Calculations with rev-vdW-DF2 in Quantum ESPRESSO supply the band gaps of 9 crystals of two elements, which the following table sets side by side. The mean atomic mass does not come from the calculations. It follows directly from the chemical formula.

| crystal | structure | band gap (eV) | mean atomic mass (u) |
|---|---|---|---|
| BeTe | R-3m | 1.97 | 68.3 |
| NbS2 | R-3m | 0.00 | 52.3 |
| AsP | Cmc2_1 | 0.15 | 52.9 |
| NbTe2 | CdI2 type | 0.00 | 116.0 |
| Bi2S3 | R-3m | 0.57 | 102.8 |
| PdS2 | Pbca | 0.00 | 56.8 |
| PbSe | I4/mmm | 0.35 | 143.1 |
| GeH4 | P2_12_12_1 | 5.57 | 15.3 |
| As4Se3 | R-3m | 0.00 | 76.7 |

The band gap and the mean atomic mass show no clear relation in this table.